# Electron affinity, ionisation energy and band gap for a set of films with (11-20) faces

The values below are calculated, not measured. They give the electron affinity, ionisation energy and band gap of 10 films with (11-20) faces, from r2SCAN runs in VASP 6.6.1. The crystal structures were relaxed beforehand with PBE.

```
crystal           crystal structure    film  electron affinity (eV)  ionisation energy (eV)  band gap (eV)
AlB2P3(11-20)                  P3m1   8.5 Å                    4.67                   5.383          0.710
HgCdSe2(11-20)                 P3m1   8.8 Å                    4.58                   5.928          1.349
Cd2HgSeS2(11-20)               P3m1   6.4 Å                    4.29                   5.921          1.635
GeTe(11-20)                     R3m  12.7 Å                    4.09                   4.904          0.815
AlInP2(11-20)                   R3m   8.1 Å                    3.99                   5.787          1.794
SnPb2SeS2(11-20)               P3m1   8.5 Å                    3.32                   4.582          1.266
Al2CO(11-20)                  P-6m2   5.2 Å                    2.87                   4.977          2.111
YAl2InN4(11-20)                P3m1   8.5 Å                    2.85                   4.497          1.647
Al2CS(11-20)                    R3m   3.5 Å                    2.80                   5.013          2.213
KYS2(11-20)                    R-3m   6.1 Å                    2.27                   4.462          2.193
```

Of all crystals here, Al2CS(11-20) has the largest band gap. Its value is 2.213 eV. The smallest band gap belongs to AlB2P3(11-20), with 0.710 eV. Crystals with a larger band gap mostly have a smaller electron affinity. There are exceptions. GeTe(11-20) and HgCdSe2(11-20) are a counterexample. With 1.349 eV against 0.815 eV, HgCdSe2(11-20) has the larger band gap. But its electron affinity is larger: 4.58 eV, against 4.09 eV for GeTe(11-20). Compare Cd2HgSeS2(11-20) with YAl2InN4(11-20). Their band gap is close, 1.635 eV and 1.647 eV. But the electron affinity is 4.29 eV for Cd2HgSeS2(11-20) and 2.85 eV for YAl2InN4(11-20).